Calculated maximum gap near the Fermi level and maximum atomic spin moment for point defects in crystals that contain niobium

This table holds calculated maximum gap near the Fermi level and maximum atomic spin moment for 7 point defects in crystals that contain niobium. The method is PBEsol, and the program is SIESTA 5.4.2. Before these calculations, the structures had been relaxed with r2SCAN.

```
crystal    crystal structure                                      defect  max. gap near the Fermi level (eV)  max. spin moment of an atom (μB)
NbSbO4                Pna2_1           Nb interstitial, cell of 49 atoms                                0.68                               0.5
LaNbO4                  C2/c                  Sr-doped, cell of 24 atoms                                4.10                               0.1
Ca2NbBiO6               Amm2                  La-doped, cell of 40 atoms                                1.47                               0.5
Li2TaNbO6                 R3                  Hf-doped, cell of 40 atoms                                3.38                               0.1
Na2TaNbO6                 C2  Na vacancy (site 2 of 2), cell of 29 atoms                                3.74                               0.1
Ba3Nb2O8                R-3m                  Sn-doped, cell of 26 atoms                                3.68                               0.2
LiNbO3                   R3c                  Ga-doped, cell of 40 atoms                                2.80                               0.6
```

The maximum gap near the Fermi level ranges from 0.68 eV for the Nb interstitial in NbSbO4 up to 4.10 eV for Sr-doped LaNbO4. Crystals with a larger maximum atomic spin moment mostly have a smaller maximum gap near the Fermi level. The Nb interstitial in NbSbO4 and Ga-doped LiNbO3 are one counterexample. The maximum atomic spin moment of Ga-doped LiNbO3 (0.6 μB) is larger than that of the Nb interstitial in NbSbO4 (0.5 μB), but the maximum gap near the Fermi level of Ga-doped LiNbO3 (2.80 eV) is larger than that of the Nb interstitial in NbSbO4 (0.68 eV).